# Computed maximum shift of a host atom and outward shift of the neighbours across point defects in crystals that contain antimony

The maximum shift of a host atom and outward shift of the neighbours of 8 point defects in crystals that contain antimony were computed in the unnamed code at the r2SCAN level and are listed here.

```
crystal      crystal structure                                                defect  max. shift of a host atom (Å)  mean outward shift of neighbours (Å)
GaIn2Sb3                  P3m1  Sb vacancy (next to 3 Ga and 1 In), cell of 23 atoms                            0.9                                −0.124
ZnGeSb2                  I-42d                          Zn vacancy, cell of 31 atoms                            0.3                                −0.268
La4BiSb3                 Pm-3m  La vacancy (next to 2 Bi and 4 Sb), cell of 31 atoms                            0.1                                 0.029
In6SbAsP4                 C222            In vacancy (next to 4 P), cell of 23 atoms                            0.1                                −0.078
GaSb               zinc blende                   Sb-on-Ga antisite, cell of 32 atoms                            0.2                                 0.250
PbSb2S3O3                   Cm             O vacancy (site 1 of 2), cell of 26 atoms                            0.5                                 0.090
Mg2BiSb3O12               Cmm2            Mg vacancy (site 1 of 2), cell of 35 atoms                            0.1                                 0.054
SrCd2Sb2                 P-3m1                          Sr vacancy, cell of 44 atoms                            0.1                                −0.068
```

Across the table, the outward shift of the neighbours says little about the maximum shift of a host atom.